Mean nearest-neighbour distance and density of crystals of space group Cmcm

We calculated the mean nearest-neighbour distance and density of 19 crystals of space group Cmcm with PBE, using GPAW. The results are listed below. The mean atomic mass was obtained from the formula and is not an output of the runs.

```
crystal,mean atomic mass (u),mean nearest-neighbour distance (Å),density (g/cm³)
CaMgF4,23.4,2.063,2.829
VFeO4,28.5,1.768,3.814
MnAl6,31.0,2.505,3.343
HfVH3,46.5,1.857,8.871
SrLaFeO4,49.5,2.138,6.061
La3NbO7,56.5,2.168,6.171
SiGe2,57.8,2.414,4.235
Al2GaAs3,58.1,2.477,4.199
SiGe3,61.5,2.432,4.447
YMgGe,61.9,2.871,4.555
LaNiSi2,63.4,2.549,5.803
K2CuSb,65.9,3.057,3.290
K2PdAs2,66.9,2.847,3.824
Na2AgSb,68.9,2.960,4.268
Hf3Co2Si3,92.2,2.453,10.017
CdCuAg,94.6,2.705,9.026
AuTe2Cl,121.9,2.847,7.169
YTlGe,122.0,3.019,8.289
NbWMo,124.2,2.743,12.466
```

There is a tendency for the mean nearest-neighbour distance to be larger when the mean atomic mass is higher. NbWMo and K2CuSb go against this tendency. NbWMo has the higher mean atomic mass (124.2 u against 65.9 u), yet its mean nearest-neighbour distance is smaller: 2.743 Å against 3.057 Å. The same happens with Hf3Co2Si3 and YMgGe: Hf3Co2Si3 has the higher mean atomic mass, 92.2 u versus 61.9 u, while its mean nearest-neighbour distance, 2.453 Å, is smaller than that of YMgGe, 2.871 Å.